## Films that contain copper, surface energy, net spin moment per atom and mean nearest-neighbour distance

Computed with PBEsol (VASP): surface energy, net spin moment per atom and mean nearest-neighbour distance for 9 films that contain copper.

| crystal | crystal structure | film | surface energy (J/m²) | net moment per atom (μB) | mean nearest-neighbour distance (Å) |
|---|---|---|---|---|---|
| GdAl3Cu(100) | I4mm | 4.1 Å | 1.5 | 1.437 | 2.5557 |
| SrMnCuAs2(100) | I-4m2 | 8.1 Å | 1.0 | 0.800 | 2.5230 |
| CoCuSn2(11-20) | P-3m1 | 4.0 Å | 1.3 | 0.149 | 2.4918 |
| CoCu2(001) | I4/mmm | 22.0 Å | 1.8 | 0.529 | 2.4518 |
| Co2CuPt(110) | Pmmm | 4.2 Å | 2.0 | 0.992 | 2.4505 |
| FeCu(110) | P4/mmm | 8.7 Å | 2.2 | 1.385 | 2.4385 |
| NiCu3(11-20) | R-3m | 3.7 Å | 2.1 | 0.107 | 2.3981 |
| CoCu(11-20) | WC type | 12.3 Å | 2.3 | 0.808 | 2.3886 |
| CoNiCu2(100) | I-4m2 | 3.5 Å | 2.1 | 0.546 | 2.3580 |

The net spin moment per atom ranges from 0.107 μB for NiCu3(11-20) to 1.437 μB for GdAl3Cu(100). There is no clear relation between the mean nearest-neighbour distance and the net spin moment per atom in this table.